**Table of shear modulus and elastic constant C44 for crystals of two elements**

Below are shear modulus and elastic constant C44 of 12 crystals of two elements. All values were calculated with WC using Quantum ESPRESSO.

<table>
<tr><th>crystal</th><th>structure</th><th>shear modulus (GPa)</th><th>C44 (GPa)</th></tr>
<tr><td>CoSi2</td><td>fluorite</td><td>71.94</td><td>92</td></tr>
<tr><td>IrSi2</td><td>fluorite</td><td>24.07</td><td>35</td></tr>
<tr><td>ZnIn2</td><td>fluorite</td><td>13.37</td><td>12</td></tr>
<tr><td>ZnSe</td><td>zinc blende</td><td>28.57</td><td>39</td></tr>
<tr><td>PbSe</td><td>rock salt</td><td>30.36</td><td>17</td></tr>
<tr><td>HgSe</td><td>zinc blende</td><td>13.85</td><td>22</td></tr>
<tr><td>HgTe</td><td>zinc blende</td><td>13.69</td><td>20</td></tr>
<tr><td>YP</td><td>rock salt</td><td>62.24</td><td>46</td></tr>
<tr><td>VSe</td><td>rock salt</td><td>19.44</td><td>4</td></tr>
<tr><td>SiO2</td><td>P3_121</td><td>38.77</td><td>53</td></tr>
<tr><td>HgS</td><td>zinc blende</td><td>15.05</td><td>23</td></tr>
<tr><td>TiPd3</td><td>Cu3Au type</td><td>100.74</td><td>125</td></tr>
</table>

The elastic constant C44 and the shear modulus tend to increase together across the table. The trend breaks for HgTe and VSe. Although the elastic constant C44 of HgTe is higher, at 20 GPa against 4 GPa, its shear modulus of 13.69 GPa is lower than the 19.44 GPa of VSe. The elastic constant C44 ranges from 4 GPa for VSe to 125 GPa for TiPd3.